### Crystals of three elements: volumes per atom

Here are volumes per atom for 13 crystals of three elements. None of these are measured. They were calculated with SevenNet-l3i5 in SevenNet 0.13.0. The mean atomic mass does not depend on the method. It follows from the formula.

| crystal | structure | mean atomic mass (u) | volume per atom (Å³) |
|---|---|---|---|
| Cu5Au5Sn2 | P2 | 128.3 | 16.5 |
| Ir2SiGe | P2_1 | 121.3 | 14.9 |
| Ga2InAs3 | Imm2 | 79.8 | 25.7 |
| TiWC2 | P-6m2 | 63.9 | 10.5 |
| LuGaO3 | R3 | 58.5 | 12.2 |
| Fe3Co4Ni | Amm2 | 57.7 | 11.2 |
| NbRuN2 | P-6 | 55.5 | 11.3 |
| Hf3Si3N8 | P-6 | 52.3 | 13.8 |
| W3SeO12 | R-3 | 51.4 | 12.6 |
| CoNi4Si10 | I4/m | 38.3 | 13.2 |
| Co3NiO6 | R3 | 33.1 | 9.1 |
| Al5GaP6 | P31m | 32.5 | 20.9 |
| SiC2N4 | Pn-3m | 15.4 | 21.3 |

Ga2InAs3 has the largest volume per atom, at 25.7 Å³. Co3NiO6 has the smallest, at 9.1 Å³. Sorting by volume per atom gives no clear order in mean atomic mass. The two look unrelated in this set. 3 crystals here contain gallium. Their mean volume per atom is 19.6 Å³. For the others, it is 13.4 Å³.